# Computed maximum shift of a host atom and outward shift of the neighbours of point defects in crystals that contain gallium

For 12 point defects in crystals that contain gallium the maximum shift of a host atom and outward shift of the neighbours were computed with PBEsol, using the unnamed plane-wave code, and the results are listed below.

| crystal | crystal structure | defect | max. shift of a host atom (Å) | mean outward shift of neighbours (Å) |
|---|---|---|---|---|
| Y2AlGaNi8 | Cmmm | Al-on-Y antisite, cell of 36 atoms | 0.24 | -0.058 |
| AlGaIn2P4 | Cm | P-on-Ga antisite (site 1 of 2), cell of 32 atoms | 0.14 | -0.052 |
| Al3GaP4 | P-43m | Al vacancy, cell of 31 atoms | 0.12 | -0.114 |
| Al3GaIn2N6 | Cm | N vacancy (next to 3 Al and 1 In), cell of 35 atoms | 0.29 | 0.015 |
| Al2GaB2As5 | Imm2 | As-on-Al antisite (site 2 of 2), cell of 50 atoms | 0.14 | 0.121 |
| Ga8In2Sb5As5 | Cm | As vacancy (site 2 of 5), cell of 39 atoms | 0.79 | -0.212 |
| AlGa2In3N6 | Cm | Ga-on-In antisite (site 2 of 3), cell of 36 atoms | 0.16 | -0.152 |
| GaP | zinc blende | P-on-Ga antisite, cell of 32 atoms | 0.04 | 0.044 |
| AlGa2InO6 | Cm | O vacancy (next to 2 Ga and 1 In), cell of 29 atoms | 0.53 | -0.098 |
| GaInSbAs | P3m1 | Sb-on-Ga antisite, cell of 36 atoms | 0.25 | 0.247 |
| Al5Ga3AsP7 | R3m | Ga vacancy (site 2 of 3), cell of 47 atoms | 0.24 | -0.191 |
| Ga3In5Ir4 | P-43m | Ga-on-In antisite (site 3 of 3), cell of 48 atoms | 0.14 | -0.140 |

Comparing the maximum shift of a host atom with the outward shift of the neighbours across the table, no obvious trend shows up. Averaged over the 4 entries that contain phosphorus, the maximum shift of a host atom is 0.14 Å, compared with 0.32 Å for the remaining ones.